**Fermi velocity and density of states near the Fermi level in crystals that contain tantalum from calculations**

This table lists the Fermi velocity and density of states near the Fermi level of 10 crystals that contain tantalum. The values were calculated with r2SCAN+rVV10 in VASP. The structures used here come from an earlier relaxation with PBE+D3(BJ).

| crystal | structure | mean Fermi velocity (×10⁵ m/s) | DOS within 0.2 eV of the Fermi level (states/eV per atom) |
|---|---|---|---|
| TaNF | P3m1 | 2.29 | 0.82 |
| TaPF | P3m1 | 4.00 | 0.60 |
| TaTe2 | R-3m | 5.35 | 0.59 |
| TaSe2 | R-3m | 5.51 | 0.49 |
| TaS2 | R-3m | 5.67 | 0.46 |
| TaTe2 | CdI2 type | 5.77 | 0.54 |
| TaS2 | CdI2 type | 5.79 | 0.45 |
| TaSe2 | CdI2 type | 5.86 | 0.46 |
| TaSbF | P3m1 | 6.16 | 0.35 |
| TaAsF | P3m1 | 7.57 | 0.27 |

The columns for Fermi velocity and density of states near the Fermi level show a trend. The density of states near the Fermi level mostly decreases as the Fermi velocity increases. The trend does not hold for TaTe2 (CdI2 type) and TaSe2 (R-3m). TaTe2 (CdI2 type) has a Fermi velocity of 5.77 ×10⁵ m/s, while TaSe2 (R-3m) has 5.51 ×10⁵ m/s. However, TaTe2 (CdI2 type) has a density of states near the Fermi level of 0.54 states/eV per atom, which is higher than the 0.49 states/eV per atom of TaSe2 (R-3m). The density of states near the Fermi level ranges from 0.27 states/eV per atom for TaAsF to 0.82 states/eV per atom for TaNF.